### Results for crystals of space group Cm: minimum optical phonon frequency, shear modulus and formation energy

For 7 crystals of space group Cm, the minimum optical phonon frequency, shear modulus and formation energy were calculated with MACE-MPA-0 using MACE. The results are collected in the following table.

| crystal | min. optical phonon at Γ (cm⁻¹) | shear modulus (GPa) | formation energy (eV/atom) |
|---|---|---|---|
| Zn4Cd2Te3S3 | 30.55 | 19.0 | −0.5602 |
| Al2GaIn2As5 | 51.57 | 26.8 | −0.3453 |
| Sc2TiSiO7 | 137.08 | 58.3 | −3.3869 |
| YAl4Ga3N8 | 69.62 | 75.0 | −1.0270 |
| In5Sb2As2P | 37.60 | 19.1 | −0.1754 |
| AlGa3Sb3As | 48.10 | 26.4 | −0.2008 |
| Zr4Hf2C3N3 | 105.08 | 183.4 | −1.4210 |

In general, the minimum optical phonon frequency is lower where the formation energy is higher, with some exceptions. Not every pair follows the trend, however. AlGa3Sb3As has a higher formation energy than Zn4Cd2Te3S3, with −0.2008 eV/atom compared with −0.5602 eV/atom, but its minimum optical phonon frequency of 48.10 cm⁻¹ is higher than the 30.55 cm⁻¹ of Zn4Cd2Te3S3. For the 3 crystals that contain arsenic, the formation energy averages −0.2405 eV/atom. The corresponding figure for the other crystals is −1.5988 eV/atom.